# Calculated volume per atom, refractive index and static permittivity of crystals of space group Fm-3m

For 6 crystals of space group Fm-3m, the volume per atom, refractive index and static permittivity were calculated with PBE. The program used was VASP. The table below shows the results.

```
crystal    volume per atom (Å³)  long-wavelength refractive index  static relative permittivity
Ba2TiSnO6                 13.88                             2.310                            37
Ba2LiReO6                 13.74                             2.172                            31
Ba2MgWO6                  13.79                             2.123                            24
Rb2TiCl6                  29.74                             1.755                             9
CsRbCd2F6                 18.63                             1.578                            13
K2GaAgF6                  16.35                             1.527                            19
```

The largest volume per atom in the table belongs to Rb2TiCl6 (29.74 Å³), and the smallest to Ba2LiReO6 (13.74 Å³). The table shows a tendency for the volume per atom to decrease as the static permittivity increases. Some crystals do not fit this tendency. Compare Ba2TiSnO6 and Ba2LiReO6. Ba2TiSnO6 has the higher static permittivity, 37 against 31. Its volume per atom, however, is larger: 13.88 Å³ against 13.74 Å³. The mean volume per atom is 13.80 Å³ for the 3 crystals that contain oxygen and 21.57 Å³ for the crystals that do not.

A slightly too large volume is usual for PBE, and it leads to a slightly too low density.